## Calculated maximum gap near the Fermi level and maximum atomic spin moment: lithium vacancies

Here 13 lithium vacancies are listed with maximum gap near the Fermi level and maximum atomic spin moment. These values were calculated in the unnamed code with PBE.

| crystal | crystal structure | defect | max. gap near the Fermi level (eV) | max. spin moment of an atom (μB) |
|---|---|---|---|---|
| Li4Nb3Mn3Te2O16 | Cm | Li vacancy (site 1 of 4), cell of 27 atoms | 0.2 | 3.94 |
| Li2Mn3CdO8 | R-3m | Li vacancy, cell of 27 atoms | 0.9 | 2.46 |
| Li2MgMn3O8 | R-3m | Li vacancy, cell of 55 atoms | 0.9 | 2.46 |
| Li2CuWMoO8 | P1 | Li vacancy (site 2 of 2), cell of 25 atoms | 1.5 | 0.56 |
| LiInSnO4 | Pmc2_1 | Li vacancy, cell of 27 atoms | 1.7 | 0.47 |
| Li3N | P6/mmm | Li vacancy (2-fold site), +1% biaxial strain in the (0001) plane, cell of 31 atoms | 1.0 | 0.31 |
| Li4SiO4 | P-1 | Li vacancy (site 1 of 4), cell of 53 atoms | 4.8 | 0.13 |
| Li2ZrTeO6 | R3 | Li vacancy (site 1 of 2), cell of 39 atoms | 2.8 | 0.10 |
| LiNbO3 | R3c | Li vacancy, cell of 39 atoms | 3.3 | 0.09 |
| LiF | rock salt | Li vacancy, cell of 53 atoms | 8.8 | 0.08 |
| LiHO | – | Li vacancy, sheet, cell of 23 atoms | 3.8 | 0.08 |
| Li2TaNbO6 | R3 | Li vacancy (site 1 of 2), cell of 39 atoms | 4.1 | 0.06 |
| LiC | Immm | Li vacancy, −1% biaxial strain in the (001) plane, cell of 63 atoms | 3.3 | 0.04 |

The table shows a tendency. As the maximum atomic spin moment grows, the maximum gap near the Fermi level mostly falls. Compare the Li vacancy in Li4SiO4 with the Li vacancy in LiC. The maximum atomic spin moment of the Li vacancy in Li4SiO4 is larger: 0.13 μB against 0.04 μB. The maximum gap near the Fermi level of the Li vacancy in Li4SiO4 is larger: 4.8 eV against 3.3 eV. The 3 crystals that contain manganese have a mean maximum atomic spin moment of 2.95 μB. For the others the mean is 0.19 μB.